The table lists the maximum atomic spin moments of 8 crystals that contain nitrogen, calculated at the HSEsol level with the unnamed code. All calculations were performed on structures previously relaxed at the PBE level. Unlike the other columns, the mean atomic mass is determined by the formula alone and not by the calculations.

| crystal | max. spin moment of an atom (μB) | mean atomic mass (u) |
|---|---|---|
| Sc2Fe2N3Cl3 (P-6m2) | 3.811 | 35 |
| Sc2Mn2N3Cl3 (P-6m2) | 3.890 | 35 |
| Sc2Co2N3Cl3 (P-6m2) | 2.489 | 36 |
| Hf2TiCrN4 (P2/m) | 2.272 | 64 |
| Sc2Ni2N3Cl3 (P-6m2) | 1.755 | 36 |
| Hf2TiVN4 (P2/m) | 1.804 | 64 |
| Sc2Ni2I3N3 (P-6m2) | 1.571 | 63 |
| TiNb2CrN4 (P2/m) | 2.381 | 43 |

The maximum atomic spin moment ranges from 1.571 μB for Sc2Ni2I3N3 to 3.890 μB for Sc2Mn2N3Cl3. In general, the mean atomic mass is lower where the maximum atomic spin moment is larger, although the relation is not strict.

A counterexample is given by Hf2TiCrN4 and Sc2Ni2N3Cl3. With a maximum atomic spin moment of 2.272 μB, Hf2TiCrN4 exceeds Sc2Ni2N3Cl3 (1.755 μB) in this respect, but its mean atomic mass, 64 u, is higher than the 36 u found for Sc2Ni2N3Cl3. Crystals that contain chlorine, 4 in number, show a mean maximum atomic spin moment of 2.986 μB, whereas the others show a mean of 2.007 μB.